Using VASP with optB86b-vdW, the density of states near the Fermi level and formation energy were calculated for 12 crystals that contain lead, and the table below presents them side by side. The mean atomic mass requires no calculation of the crystal at all, since it follows from the formula.

| crystal | structure | DOS within 0.2 eV of the Fermi level (states/eV per atom) | mean atomic mass (u) | formation energy (eV/atom) |
|---|---|---|---|---|
| Ba2GePbO6 | P4/mmm | 0.35 | 65 | -2.13 |
| Mn3GaCo3Pb | P4mm | 1.09 | 77 | 0.19 |
| LaIr3Pb2 | P6/mmm | 0.55 | 188 | 0.02 |
| Ge7Pb | P3m1 | 0.14 | 89 | 0.12 |
| SiPb3 | R3m | 0.28 | 162 | 0.45 |
| GePb2C | R3m | 0.28 | 125 | 1.02 |
| Ge2SnPb | P-4m2 | 0.13 | 118 | 0.17 |
| Ge2SnPb2C | P3m1 | 0.39 | 115 | 0.70 |
| GaPb | I-4m2 | 0.58 | 138 | 0.17 |
| SiPb | NiAs type | 0.58 | 118 | 0.56 |
| GaPb | R-3m | 0.45 | 138 | 0.10 |
| GaPb | CsCl type | 0.47 | 138 | 0.07 |

Of all the crystals in the table, Mn3GaCo3Pb has the highest density of states near the Fermi level, at 1.09 states/eV per atom, whereas Ge2SnPb has the lowest density of states near the Fermi level, at 0.13 states/eV per atom. Knowing the mean atomic mass of a crystal in this table tells us little about its density of states near the Fermi level, since the two are not related in any evident way.